Values of lattice parameter b and band gap in crystals of space group Pm that contain sulfur

Below you will find 10 crystals of space group Pm that contain sulfur, each with its lattice parameter b and band gap as calculated in VASP 6.6.1 with PBE+D3(BJ).

| crystal | b (Å) | band gap (eV) |
|---|---|---|
| WMo3Se2S6 | 3.1829 | 0.76 |
| W3MoSe3S5 | 3.1988 | 0.84 |
| W2Mo2Se3S5 | 3.2000 | 0.78 |
| Ti2V2SeS7 | 3.2387 | 0.00 |
| Mo4Se7S | 3.2613 | 0.72 |
| W3MoTe2Se3S3 | 3.2865 | 0.40 |
| W3MoTe2Se4S2 | 3.3015 | 0.64 |
| W2Mo2Te5S3 | 3.3617 | 0.64 |
| Nb4Te3Se2S3 | 3.3983 | 0.00 |
| HfTiSe3S | 3.5742 | 0.00 |

On the whole, the band gap goes down as the lattice parameter b goes up: where the lattice parameter b is larger, the band gap is mostly smaller. Compare W2Mo2Te5S3 with Ti2V2SeS7: the lattice parameter b is 3.3617 Å for W2Mo2Te5S3 and 3.2387 Å for Ti2V2SeS7, so W2Mo2Te5S3 has the larger lattice parameter b. Even so, its band gap of 0.64 eV is larger than the 0.00 eV of Ti2V2SeS7. Among the 7 crystals that contain molybdenum, the band gap averages 0.68 eV, while the other crystals average 0.00 eV.